## Crystals of space group I-4m2: density and mean nearest-neighbour distance

We calculated the density and mean nearest-neighbour distance of 14 crystals of space group I-4m2 with PET-MAD-S 1.6+D3(BJ), using UPET, and list them in the table. The mean atomic mass needs no calculation of the crystal, since it follows from the formula alone.

```
crystal,density (g/cm³),mean nearest-neighbour distance (Å),mean atomic mass (u)
SiGeO4,4.87,1.7849,27.5
HfSi4C5,5.19,1.9158,35.1
ZrHfSi2O8,5.82,1.7041,37.8
Al3As2P,3.33,2.4103,43.6
YSc2InN4,5.84,2.2513,43.7
ZnCd2S3,4.67,2.4331,64.4
GaIn2As2P,5.27,2.5080,80.0
Y2TeSe2,4.58,2.8037,92.7
Ti3Pt3SiGe2,9.77,2.5419,100.2
Al2In3Sb5,5.20,2.7270,100.7
MgCd2Te3,5.14,2.7971,105.3
CdHg4S5,6.98,2.5484,107.5
ZnCd2Te3,5.78,2.7309,112.2
MgHg2Te3,6.54,2.8008,134.7
```

Of the crystals in the table, Y2TeSe2 has the largest mean nearest-neighbour distance, at 2.8037 Å, while ZrHfSi2O8 has the smallest, at 1.7041 Å. On the whole, the mean atomic mass is higher where the mean nearest-neighbour distance is larger, although the rule is not strict. One exception is Y2TeSe2, which has a larger mean nearest-neighbour distance than CdHg4S5 (2.8037 Å against 2.5484 Å) but a lower mean atomic mass (92.7 u against 107.5 u).